Maximum shift of a host atom, defect formation energy and outward shift of the neighbours of germanium vacancies

Calculated maximum shift of a host atom, defect formation energy and outward shift of the neighbours for 8 germanium vacancies. Method: PBE. Code: GPAW 26.7.0.

| crystal | crystal structure | defect | max. shift of a host atom (Å) | defect formation energy (eV) | mean outward shift of neighbours (Å) |
|---|---|---|---|---|---|
| Si4Ge5Sn | Cm | Ge vacancy (site 3 of 5), cell of 29 atoms | 1.95 | 1.943 | −0.50 |
| Si7Ge | R3m | Ge vacancy, cell of 31 atoms | 0.16 | 3.158 | −0.14 |
| SiGe2 | Imm2 | Ge vacancy (next to 4 Ge), cell of 29 atoms | 0.39 | 2.665 | −0.26 |
| Si3Ge5 | P3m1 | Ge vacancy (site 3 of 5), cell of 31 atoms | 0.38 | 2.251 | −0.17 |
| Si2Ge3SnN8 | Pm | Ge vacancy (site 1 of 3), cell of 27 atoms | 0.34 | 8.686 | −0.01 |
| GeO2 | P4_32_12 | Ge vacancy, cell of 23 atoms | 0.63 | 6.460 | −0.37 |
| Li2Be2GeS | P4mm | Ge vacancy, cell of 23 atoms | 0.19 | 2.614 | −0.18 |
| Si3Ge4Sn | Amm2 | Ge vacancy (next to 4 Si), −2% biaxial strain in the (001) plane, cell of 31 atoms | 0.41 | 3.163 | −0.33 |

As outward shift of the neighbours goes up, maximum shift of a host atom mostly goes down. A few rows do not fit. The Ge vacancy in Si3Ge5 and the Ge vacancy in Li2Be2GeS go against this. Outward shift of the neighbours: −0.17 Å for the Ge vacancy in Si3Ge5, −0.18 Å for the Ge vacancy in Li2Be2GeS. Maximum shift of a host atom: 0.38 Å for the Ge vacancy in Si3Ge5, 0.19 Å for the Ge vacancy in Li2Be2GeS. So the Ge vacancy in Si3Ge5 has the larger outward shift of the neighbours but the larger maximum shift of a host atom. Outward shift of the neighbours runs from −0.50 Å for the Ge vacancy in Si4Ge5Sn up to −0.01 Å for the Ge vacancy in Si2Ge3SnN8. The defects are neutral. Their energies are for atoms exchanged with the pure elements.